# Table of formation energy, minimum optical phonon frequency and birefringence for crystals of space group I-42m

For 10 crystals of space group I-42m, we calculated the formation energy, minimum optical phonon frequency and birefringence with r2SCAN, using the unnamed code, and gathered the results in the table.

| crystal | formation energy (eV/atom) | min. optical phonon at Γ (cm⁻¹) | birefringence, extraordinary less ordinary index |
|---|---|---|---|
| MgCu2SiS4 | -0.87 | 86.7 | 0.089 |
| BaNa2SiS4 | -1.55 | 84.4 | 0.057 |
| Na3NbO8 | -1.46 | -62.3 | 0.050 |
| NaMg2AlTe4 | -0.93 | 46.7 | 0.023 |
| K3NbO8 | -1.54 | 43.9 | 0.005 |
| BeAl2SiN4 | -1.47 | 384.5 | 0.000 |
| Rb3NbO8 | -1.53 | 41.8 | -0.001 |
| ZnGa2SiN4 | -0.80 | 187.5 | -0.013 |
| KMg2GaS4 | -1.38 | 99.6 | -0.037 |
| Mg2AlAgSe4 | -1.11 | 47.5 | -0.056 |

Of all the crystals here, MgCu2SiS4 has the highest birefringence (0.089) and Mg2AlAgSe4 the lowest (-0.056). In this table, minimum optical phonon frequency and birefringence show no clear connection. Among the 3 crystals that contain sodium, the mean birefringence is 0.043. The remaining crystals average -0.002. Imaginary phonon frequencies are written as negative values in the table below. Any such value is a sign that the structure cannot stay stable in this form.